For 7 crystals that contain scandium, the mean nearest-neighbour distance and Fermi velocity were calculated in VASP with optB86b-vdW, and the table collects the results.

| crystal | structure | mean nearest-neighbour distance (Å) | mean Fermi velocity (×10⁵ m/s) |
|---|---|---|---|
| ScB2 | P6/mmm | 2.0488 | 6.0 |
| ScAu2 | I4/mmm | 2.8644 | 5.7 |
| ScAg2 | I4/mmm | 2.8963 | 5.1 |
| ScCu2 | I4/mmm | 2.6694 | 5.0 |
| ScCu | CsCl type | 2.7980 | 4.7 |
| ScAl | CsCl type | 2.9091 | 4.5 |
| ScCd | CsCl type | 3.0351 | 3.3 |

Of all entries, the Fermi velocity was highest for ScB2 (6.0 ×10⁵ m/s) and lowest for ScCd (3.3 ×10⁵ m/s). Where the mean nearest-neighbour distance was larger, the Fermi velocity was usually lower. One exception was ScAu2: its mean nearest-neighbour distance was larger than that of ScCu2 (2.8644 Å against 2.6694 Å), yet its Fermi velocity was higher (5.7 ×10⁵ m/s against 5.0 ×10⁵ m/s). For ScCu2 5.0 ×10⁵ m/s, ScAg2 5.1 ×10⁵ m/s, ScAu2 5.7 ×10⁵ m/s, the Fermi velocity went up with each step down the group.